Fermi velocity and elastic constant C33 for a set of crystals that contain aluminium

The Fermi velocity and elastic constant C33 in the following table were computed in the unnamed plane-wave code with PBEsol, for 8 crystals that contain aluminium.

| crystal | structure | mean Fermi velocity (×10⁵ m/s) | C33 (GPa) |
|---|---|---|---|
| TiAlRu | I4mm | 1.9 | 209.2 |
| NbAlCoCu | P4mm | 3.6 | 251.3 |
| TiAlNiIr | P4mm | 3.4 | 242.3 |
| NbAlNiRu | P4mm | 3.4 | 251.6 |
| AlAg2 | I4/mmm | 12.1 | 151.2 |
| AlMo | R-3m | 5.8 | 344.7 |
| TaAl2Rh | P4/mmm | 5.0 | 237.6 |
| TiAlPt2 | P4mm | 3.1 | 313.6 |

In this table, the elastic constant C33 and the Fermi velocity are not related in any clear way.